# Substitution energy and maximum gap near the Fermi level across gallium-doped crystals

The table below gives substitution energy and maximum gap near the Fermi level for 7 gallium-doped crystals, all calculated with PBEsol using the unnamed code.

| crystal | crystal structure | defect | substitution energy (eV) | max. gap near the Fermi level (eV) |
|---|---|---|---|---|
| Zn4BeTe2Se3 | Imm2 | Ga-doped, cell of 30 atoms | 1.25 | 0.860 |
| Si3N4 | P31c | Ga-doped, cell of 28 atoms | 3.86 | 4.601 |
| AlAgO2 | R-3m | Ga-doped, cell of 28 atoms | 2.96 | 1.396 |
| SrCd2AsP | P4mm | Ga-doped, cell of 30 atoms | 0.40 | 0.324 |
| CdCu2GeS4 | Pmn2_1 | Ga-doped, cell of 32 atoms | -0.59 | 0.526 |
| In2Si2O7 | Fd-3m | Ga-doped, cell of 44 atoms | 4.55 | 1.794 |
| CdSnP2 | I-42d | Ga-doped, cell of 32 atoms | 0.19 | 0.238 |

On the whole, maximum gap near the Fermi level rises with substitution energy in this table, with some exceptions. One exception is Ga-doped SrCd2AsP: its substitution energy is higher than that of Ga-doped CdCu2GeS4 (0.40 eV against -0.59 eV), yet its maximum gap near the Fermi level is smaller (0.324 eV against 0.526 eV). Maximum gap near the Fermi level ranges from 0.238 eV for Ga-doped CdSnP2 up to 4.601 eV for Ga-doped Si3N4. The 3 crystals that contain cadmium have a mean maximum gap near the Fermi level of 0.363 eV. The others average 2.163 eV.